Using UPET 0.3.1 at the PET-MAD-S 1.6+D3(BJ) level, we calculated the maximum zone-centre phonon frequency without LO shift, minimum optical phonon frequency and mean nearest-neighbour distance of 15 crystals that contain fluorine. The results are tabulated below.

```
crystal	structure	max. phonon at Γ, no LO shift (cm⁻¹)	min. optical phonon at Γ (cm⁻¹)	mean nearest-neighbour distance (Å)
Ag5Cl4F	I4/mmm	240.81	-28.65	2.50
LuAgPF	R3m	322.27	88.04	2.40
BaCdCl2F2	R-3m	329.87	-134.86	2.47
BaZnCl2F2	R-3m	441.79	-175.96	2.30
CaPbF4	P4/nmm	457.25	-95.77	2.27
MoAsF	R3m	468.30	183.52	2.29
Sr2SnPbF8	P4mm	498.46	-33.97	2.28
TiNF	half-Heusler	557.83	82.19	2.11
PaRbF6	Cmme	561.78	-83.13	2.27
BaZn2F6	P-3m1	567.39	-141.02	2.09
ZrHfF8	P2	569.86	105.36	2.10
ZrHfF8	C222	569.96	105.31	2.10
KAl2AgF8	Cmmm	677.93	-110.08	1.95
BiAsN2F2	C2/c	905.75	64.45	1.81
MgZnH2F2	Cmmm	1475.61	90.21	1.89
```

The mean nearest-neighbour distance ranges from 1.81 Å for BiAsN2F2 to 2.50 Å for Ag5Cl4F. Sorting the table by mean nearest-neighbour distance shows the maximum zone-centre phonon frequency without LO shift generally decreasing, with some exceptions. For Sr2SnPbF8 and CaPbF4 the pattern is reversed: Sr2SnPbF8 has the larger mean nearest-neighbour distance (2.28 Å vs 2.27 Å) but the higher maximum zone-centre phonon frequency without LO shift (498.46 cm⁻¹ vs 457.25 cm⁻¹). Imaginary phonon frequencies are listed as negative numbers. Where one appears, the structure is unstable in the form calculated.